Calculations with PBEsol in VASP provided the mean nearest-neighbour distance, density and formation energy for the 14 crystals of space group I4mm in the following table. No calculation is needed for the mean atomic mass, which is determined by the formula.

```
crystal      mean nearest-neighbour distance (Å)  density (g/cm³)  mean atomic mass (u)  formation energy (eV/atom)
Ti3W4                                     2.6469             13.0                125.57                      0.2189
Li4ZrTi3                                  2.8233              2.9                 32.82                      0.1199
WSnS5                                     2.3141              3.7                 66.12                     -0.0521
CsFe2SiAs                                 2.5429              5.6                 69.52                     -0.1290
Sc2Hf2Cu3Ag                               2.7793              9.0                 93.18                     -0.1439
Ge3TeSeS                                  2.6002              5.6                 76.09                     -0.1573
Ge4SnTe2Se3                               2.6969              6.0                 90.13                     -0.1937
Ni6SbS2                                   2.2670              7.7                 59.78                     -0.2974
SrNi2BiP                                  2.4818              7.5                 88.99                     -0.5530
Sc4GaIn2N7                                2.1799              6.0                 41.23                     -1.1277
Ti2VMo2N5                                 2.0766              7.2                 40.86                     -1.1471
Cr3MoO12                                  1.6877              3.3                 27.75                     -1.6201
TiNbSn2O6                                 2.0038              6.1                 47.42                     -2.2095
Sr3HfVO7                                  2.1069              6.2                 50.36                     -3.0944
```

Crystals with a higher formation energy mostly have a larger mean nearest-neighbour distance as well. One case against the tendency: WSnS5, with a higher formation energy than Ge4SnTe2Se3 (-0.0521 eV/atom against -0.1937 eV/atom), has a mean nearest-neighbour distance of 2.3141 Å, which is smaller than the 2.6969 Å of Ge4SnTe2Se3. For mean nearest-neighbour distance, the extremes are Li4ZrTi3 with 2.8233 Å and Cr3MoO12 with 1.6877 Å.